**Crystals that contain hafnium, calculated band gaps**

The following values of band gaps were calculated for 17 crystals that contain hafnium with PBE0@PBE, using GPAW. Prior to these calculations, the structures were relaxed with r2SCAN. No calculation is involved in the mean atomic mass, which is determined by the formula.

| crystal | structure | band gap (eV) | mean atomic mass (u) |
|---|---|---|---|
| HfSi2N4 | Imma | 2.6 | 42 |
| HfMoN2O2 | C2/m | 2.6 | 56 |
| Hf3N4 | Fd-3m | 2.6 | 84 |
| HfGe2N4 | spinel | 4.1 | 54 |
| MgHfCdGeO6 | R3 | 5.5 | 48 |
| BaHf2PbO6 | Amm2 | 5.9 | 80 |
| BaCaZrHfO6 | Pm | 6.1 | 54 |
| BaCaHf2O6 | Amm2 | 6.3 | 63 |
| HfO2 | rutile | 6.6 | 70 |
| Hf2ZnO5 | Cmcm | 6.6 | 63 |
| SrCaHf2O6 | I-42m | 6.8 | 58 |
| MgHf4ZnO10 | Amm2 | 6.9 | 60 |
| Hf3GeO8 | P312 | 7.0 | 61 |
| ZrHfO4 | I4_1/a | 7.0 | 56 |
| HfO2 | P4_2/nmc | 7.3 | 70 |
| MgHf2O5 | Cmcm | 7.3 | 58 |
| HfSiO4 | I4_1/amd | 8.2 | 45 |

The 4 crystals that contain nitrogen have a mean band gap of 3.0 eV, the others one of 6.7 eV. The mean atomic mass and the band gap show no clear relation in this table.